Calculations with PBEsol in VASP 6.6.1 gave the maximum shift of a host atom and maximum gap near the Fermi level listed here for 14 lithium interstitials.

```
crystal     crystal structure                                                                     defect  max. shift of a host atom (Å)  max. gap near the Fermi level (eV)
LiAlO2                   R-3m                                          Li interstitial, cell of 53 atoms                          0.438                                 6.4
SiO2                       P1                                          Li interstitial, cell of 25 atoms                          0.169                                 5.2
Zr3HfO8                  Pmm2                                          Li interstitial, cell of 25 atoms                          0.179                                 3.6
CaSnO3                    R-3                                          Li interstitial, cell of 31 atoms                          0.167                                 3.0
Li2WSnO6                   R3                                          Li interstitial, cell of 41 atoms                          0.521                                 2.7
ScAlIn2O6                  R3                                          Li interstitial, cell of 41 atoms                          0.308                                 2.7
Mg4TeSe2S                  Cm                                          Li interstitial, cell of 33 atoms                          0.192                                 1.8
CdZnS2                   P3m1                                          Li interstitial, cell of 37 atoms                          0.139                                 1.3
Al3As2P                  P3m1                                          Li interstitial, cell of 25 atoms                          0.069                                 1.2
MgZn3O4                    Pm                                          Li interstitial, cell of 33 atoms                          0.217                                 1.2
SiC                     I-4m2   Li interstitial, +1% biaxial strain in the (001) plane, cell of 33 atoms                          0.088                                 1.0
AlGa2In2P5                R3m                                          Li interstitial, cell of 31 atoms                          0.091                                 0.8
Sc5InN6                 P-3m1                                          Li interstitial, cell of 37 atoms                          0.257                                 0.3
Se                     P3_121  Li interstitial, −1% biaxial strain in the (0001) plane, cell of 28 atoms                          0.244                                 0.2
```

- Sorting the crystals by maximum shift of a host atom reveals no clear pattern in the maximum gap near the Fermi level.
- At 6.4 eV, the maximum gap near the Fermi level of the Li interstitial in LiAlO2 is the largest in the table. The smallest is that of the Li interstitial in Se, at 0.2 eV.
- Of the crystals, 7 contain oxygen. Their mean maximum gap near the Fermi level is 3.5 eV, compared with 0.9 eV for the remainder.